**Films with (001) faces, calculated surface energy, work function and density of states near the Fermi level**

Calculated values (PBE, GPAW 26.7.0) of the surface energy, work function and density of states near the Fermi level for 6 films with (001) faces follow.

| crystal | crystal structure | film | surface energy (J/m²) | work function (eV) | DOS within 0.2 eV of the Fermi level (states/eV per atom) |
|---|---|---|---|---|---|
| WMo(001) | P2_1/m | 5.2 Å | 2.96 | 4.12 | 1.1 |
| Fe4B3(001) | C2/c | 11.2 Å | 3.31 | 4.48 | 0.6 |
| CoMo2S4(001) | C2/m | 16.1 Å | 1.92 | 5.02 | 0.6 |
| BaPtAs(001) | P2_13 | 13.6 Å | 0.64 | 3.22 | 0.5 |
| MgPb(001) | C2/m | 21.4 Å | 0.35 | 3.93 | 0.4 |
| Ca2Ag7(001) | Cmcm | 14.3 Å | 0.73 | 3.91 | 0.4 |

Crystals with a higher density of states near the Fermi level mostly have a higher surface energy as well. The tendency fails for WMo(001) and Fe4B3(001). Although WMo(001) has the higher density of states near the Fermi level (1.1 states/eV per atom against 0.6 states/eV per atom), its surface energy is lower (2.96 J/m² against 3.31 J/m²).